For this exercise I calculated the lattice parameter a and formation energy of 8 crystals of space group P31m that contain phosphorus with SevenNet-l3i5, running SevenNet 0.13.0, and collected the results in the table below. The mean atomic mass in the table is not a result of the calculations. It follows from the formula alone.

| crystal | mean atomic mass (u) | a (Å) | formation energy (eV/atom) |
|---|---|---|---|
| Mg3Si2GeP6 | 32.30 | 6.836 | -0.255 |
| Al6AsP5 | 32.64 | 6.776 | -0.615 |
| Zn3Si2GeP6 | 42.57 | 6.644 | -0.193 |
| B6Sb3As2P | 50.91 | 6.048 | 0.187 |
| Al6Sb3As2P | 59.00 | 7.248 | -0.306 |
| Ga6Sb3As2P | 80.37 | 7.239 | -0.209 |
| In6SbAs3P2 | 91.45 | 7.573 | -0.221 |
| In6Sb3As2P | 102.92 | 7.799 | -0.160 |

On the whole, lattice parameter a rises with mean atomic mass in this table, though not in every case. Among the exceptions I count B6Sb3As2P and Mg3Si2GeP6. Here the crystal with the higher mean atomic mass, B6Sb3As2P (50.91 u against 32.30 u), has the smaller lattice parameter a (6.048 Å against 6.836 Å).

The series B6Sb3As2P 6.048 Å, Al6Sb3As2P 7.248 Å, Ga6Sb3As2P 7.239 Å, In6Sb3As2P 7.799 Å replaces one element by the next ones down its group. The lattice parameter a does not rise or fall consistently along it. No crystal in the table has a lattice parameter a above that of In6Sb3As2P (7.799 Å) or below that of B6Sb3As2P (6.048 Å).